Consider the 10 crystals that contain phosphorus in the table below, whose band gaps have been obtained from LAK calculations run in VASP 6.6.1. The crystal structures used here had been relaxed beforehand with another method, PBEsol. Note that the column for the mean atomic mass comes from the formula alone and not from the calculations.

| crystal | structure | band gap (eV) | mean atomic mass (u) |
|---|---|---|---|
| Ga4SbAs2P | Cm | 0.70 | 72.7 |
| In6SbAsP4 | Pm | 0.57 | 84.1 |
| AlGaIn2As2P2 | Pm | 1.53 | 67.3 |
| In8AsP7 | Fmm2 | 1.52 | 75.6 |
| AlCuAs2P2 | C2 | 1.38 | 50.4 |
| ZrP | rock salt | 0.00 | 61.1 |
| AlIn2P3 | I-4m2 | 2.28 | 58.3 |
| EuZn2AsP | P3m1 | 0.00 | 77.7 |
| Al2B2SbAsP2 | Cm | 0.00 | 41.8 |
| Ga2InB2P5 | I-4m2 | 0.96 | 43.1 |

Taking the 5 crystals that contain indium as one group, we find a mean band gap of 1.37 eV, and for all other crystals 0.42 eV. If we compare the band gap with the mean atomic mass, no clear pattern emerges from these crystals.